Screening of crystals of space group Cm that contain sulfur: band gap and mean nearest-neighbour distance

Calculations with r2SCAN+D3(BJ) in VASP provided the band gap and mean nearest-neighbour distance of 10 crystals of space group Cm that contain sulfur, which are presented in the following table. Unlike the other columns, the mean atomic mass is not a result of the calculations but is obtained from the formula of each crystal.

| crystal | mean atomic mass (u) | band gap (eV) | mean nearest-neighbour distance (Å) |
|---|---|---|---|
| In6Te2Se3S | 101.1 | 0.835 | 2.652 |
| GaSb3Te2SeS3 | 86.5 | 0.519 | 2.623 |
| HfSn2Se4S2 | 88.4 | 0.624 | 2.619 |
| Zr4Se5S3 | 71.3 | 0.387 | 2.595 |
| Zr2TiSe5S | 73.0 | 0.336 | 2.576 |
| TaWTe2S2 | 114.0 | 0.000 | 2.530 |
| Mo4Te2SeS5 | 73.2 | 0.816 | 2.461 |
| Ga6Te2Se3S | 78.5 | 1.208 | 2.450 |
| Al6Te2Se3S | 57.2 | 1.458 | 2.449 |
| MoSnS4 | 57.1 | 0.000 | 2.445 |

A steady fall in band gap is seen when one element is exchanged for the one below it in its group: Al6Te2Se3S 1.458 eV, Ga6Te2Se3S 1.208 eV, In6Te2Se3S 0.835 eV. For the crystals listed, band gap and mean atomic mass appear to be unrelated, at least in any clear way. Crystals that contain tellurium, 6 in number, show a mean band gap of 0.806 eV, while the others show 0.337 eV.